### Computed effective electron mass, minimum direct gap and mean nearest-neighbour distance of crystals of three elements

For 12 crystals of three elements, I calculated the effective electron mass, minimum direct gap and mean nearest-neighbour distance with PBEsol+U, using SIESTA. The values are collected below. The mean atomic mass follows from the formula alone and was not calculated.

| crystal | structure | electron mass (mₑ) | minimum direct gap (eV) | mean atomic mass (u) | mean nearest-neighbour distance (Å) |
|---|---|---|---|---|---|
| AuReO4 | I4_1/a | 0.55 | 0.9 | 74.53 | 1.8734 |
| CaCo2Se4 | spinel | 0.47 | 1.3 | 67.69 | 2.4925 |
| CuInS2 | P6_3/mmc | 0.19 | 1.2 | 60.62 | 2.2569 |
| AgReO4 | I4_1/a | 0.96 | 1.9 | 59.68 | 1.8693 |
| ZrHfO4 | I-4m2 | 0.62 | 4.2 | 55.62 | 2.0610 |
| NaInO2 | R-3m | 0.26 | 2.0 | 42.45 | 2.2789 |
| CaCo2S4 | spinel | 0.58 | 1.5 | 40.88 | 2.3509 |
| Rb3VO8 | I-42m | 3.13 | 1.6 | 36.28 | 1.8278 |
| NaCoO2 | R-3m | 1.08 | 2.4 | 28.48 | 2.0312 |
| Li6HgO4 | P4_2/nmc | 0.50 | 1.9 | 27.84 | 1.9572 |
| SiGeO4 | Cmmm | 0.33 | 2.6 | 27.45 | 1.8154 |
| MgTiO3 | P4mm | 0.49 | 3.6 | 24.03 | 1.9068 |

On the whole, the mean atomic mass runs against the minimum direct gap: where the minimum direct gap is larger, the mean atomic mass is usually lower. An exception is ZrHfO4: its minimum direct gap (4.2 eV) is larger than that of Li6HgO4 (1.9 eV), yet its mean atomic mass (55.62 u) is higher than that of Li6HgO4 (27.84 u).

Of the crystals listed, ZrHfO4 has the largest minimum direct gap, at 4.2 eV, while AuReO4 has the smallest, at 0.9 eV. Averaged over the 9 crystals that contain oxygen, the minimum direct gap is 2.3 eV. For the rest of the table the mean is 1.3 eV.